**Calculated minimum optical phonon frequency and effective hole mass of crystals of space group P-3m1**

For 12 crystals of space group P-3m1, the table gives the minimum optical phonon frequency and effective hole mass as calculated with PBEsol in VASP.

| crystal | min. optical phonon at Γ (cm⁻¹) | hole mass (mₑ) |
|---|---|---|
| Na2AlGaO4 | -152.0 | 1.28 |
| Na2PtF6 | -111.1 | 3.30 |
| Ge2PbTe3 | -36.0 | 0.06 |
| BaMg2Bi2 | 50.8 | 0.11 |
| CsKBr2 | 53.4 | 1.39 |
| BaAg2S2 | 54.3 | 0.34 |
| Ga2InBiO6 | 58.8 | 2.02 |
| Ca2MgTe3 | 66.6 | 0.33 |
| SrCa2N2 | 81.5 | 1.42 |
| Be2CdN2 | 105.7 | 0.64 |
| SrCa2P2 | 109.1 | 0.67 |
| Zr2SN2 | 161.6 | 0.41 |

In this set, the minimum optical phonon frequency does not follow the effective hole mass in any clear way. The 3 crystals that contain nitrogen have a mean minimum optical phonon frequency of 116.3 cm⁻¹, the others one of 10.4 cm⁻¹. Phonon frequencies below zero in this table are imaginary frequencies. They indicate that the structure is not stable in this form.